Density, minimum optical phonon frequency and volume per atom for a set of crystals that contain arsenic

Here are 6 crystals that contain arsenic with their density, minimum optical phonon frequency and volume per atom, all calculated with MACE-MPA-0 in MACE 0.3.16.

| crystal | density (g/cm³) | min. optical phonon at Γ (cm⁻¹) | volume per atom (Å³) |
|---|---|---|---|
| BSbAsP (R3m) | 4.8 | 46.45 | 20.4 |
| Al6AsP5 (P3m1) | 2.6 | 57.67 | 21.1 |
| VWAs2 (P-3m1) | 10.3 | 144.98 | 15.5 |
| Al2GaInSbAs3 (Amm2) | 4.6 | 44.45 | 26.4 |
| Pb2BiAsO6 (P4/mmm) | 8.8 | -309.77 | 15.1 |
| MgSiAs2 (Pna2_1) | 3.5 | 60.58 | 24.3 |

In this table, the volume per atom does not follow the minimum optical phonon frequency in any clear way. The minimum optical phonon frequency ranges from -309.77 cm⁻¹ for Pb2BiAsO6 up to 144.98 cm⁻¹ for VWAs2. I list imaginary phonon frequencies as negative numbers here. Any negative entry therefore means that the structure is not stable in this form.